# Crystals that contain nitrogen: Young's modulus and bulk modulus

For this report, the Young's modulus and bulk modulus of 6 crystals that contain nitrogen were calculated with rVV10 using VASP, and the results are collected in the following table.

| crystal | structure | Young's modulus (GPa) | bulk modulus (GPa) |
|---|---|---|---|
| GaN | zinc blende | 248.41 | 164.33 |
| BN | R3m | 230.24 | 138.53 |
| ThN | rock salt | 222.74 | 172.70 |
| LaN | rock salt | 172.66 | 122.02 |
| Mg3BN3 | P4/mmm | 142.46 | 116.56 |
| B2PN | P-6m2 | 102.98 | 88.18 |

The two ends of the range of Young's modulus are GaN, with the highest Young's modulus of 248.41 GPa, and B2PN, with the lowest Young's modulus of 102.98 GPa. The bulk modulus and the Young's modulus appear to be linked, since a higher bulk modulus generally comes with a higher Young's modulus in this set. ThN does not follow this trend, however: its bulk modulus is higher than that of GaN (172.70 GPa against 164.33 GPa), yet its Young's modulus, 222.74 GPa, is lower than the 248.41 GPa of GaN. The mean Young's modulus of the other crystals is 214.60 GPa, while the 3 that contain boron reach a mean of 158.56 GPa.